Crystals of three elements: density, band gap and static permittivity

The table lists the density, band gap and static permittivity of 13 crystals of three elements. All values were calculated with LDA in Quantum ESPRESSO.

```
crystal         structure  density (g/cm³)  band gap (eV)  static relative permittivity
ZrPtGe       half-Heusler           10.565           1.29                          20.6
TiPtSi       half-Heusler            9.233           0.89                          22.9
RbTaO3   cubic perovskite            8.194           2.04                         377.5
HfGeO4               Cmmm            8.134           1.67                          19.3
LiTaO3                R3c            7.709           3.78                          37.5
Al3InN4             Pm-3m            5.570           1.85                          42.0
BaHI               P4/nmm            5.553           2.25                           9.3
Zn2SeS              P-4m2            5.016           1.57                           9.5
Mg2ZnO3             P-3m1            4.910           3.38                          13.4
CsSrH3   cubic perovskite            3.529           2.30                          19.9
AlB2N3             P6_3mc            3.461           3.58                           8.8
Al2AsP              P-4m2            3.135           1.08                          11.0
MgHF         half-Heusler            2.663           4.09                          10.5
```

- The highest static permittivity belongs to RbTaO3, with 377.5. The lowest static permittivity belongs to AlB2N3, with 8.8.
- There is a trend in the table. Crystals with a higher density tend to have a higher static permittivity.
- ZrPtGe does not fit the trend when compared with Al3InN4. It has the higher density of the two (10.565 g/cm³ and 5.570 g/cm³). However, its static permittivity is lower (20.6 and 42.0).
- The same happens with BaHI and CsSrH3. BaHI has a higher density than CsSrH3, 5.553 g/cm³ compared with 3.529 g/cm³. Its static permittivity is lower, though: 9.3 compared with 19.9.
- We split the table into two groups. The 4 crystals that contain oxygen have a mean static permittivity of 111.9. The others average 17.2.
- RbTaO3 and HfGeO4 have almost the same density, 8.194 g/cm³ and 8.134 g/cm³. But their static permittivity is clearly different: 377.5 for RbTaO3 and 19.3 for HfGeO4.